We ran MACE-MPA-0 calculations in MACE on 7 crystals that contain zirconium, and what you see in the table are the resulting formation energy and volume per atom. The mean atomic mass is set by the formula alone, and the calculations don't enter into it.

```
crystal            formation energy (eV/atom)  volume per atom (Å³)  mean atomic mass (u)
ZrTiO4 (I4_1md)                       -3.3002                  12.0                 33.85
Y2ZrCdO6 (P2_1/c)                     -3.0543                  14.2                 47.74
NaLaZr2O6 (Fm-3m)                     -3.1578                  14.4                 44.03
ZrTaN (P31m)                          -1.0547                  14.7                 95.39
BaZr2SnO6 (Amm2)                      -2.9616                  15.3                 53.45
Zr2InCo2 (P4/mbm)                     -0.3600                  17.0                 83.03
ZrTiSe4 (P-4m2)                       -0.8914                  22.7                 75.83
```

Among these crystals, ZrTiSe4 has the largest volume per atom, 22.7 Å³, while ZrTiO4 has the smallest, 12.0 Å³. If you sort by volume per atom, you'll see that the formation energy mostly goes up along with it, so a larger volume per atom tends to come with a higher formation energy. If you compare NaLaZr2O6 with Y2ZrCdO6, it goes against the trend. NaLaZr2O6 has the larger volume per atom (14.4 Å³ against 14.2 Å³), and still its formation energy (-3.1578 eV/atom) is lower than that of Y2ZrCdO6 (-3.0543 eV/atom).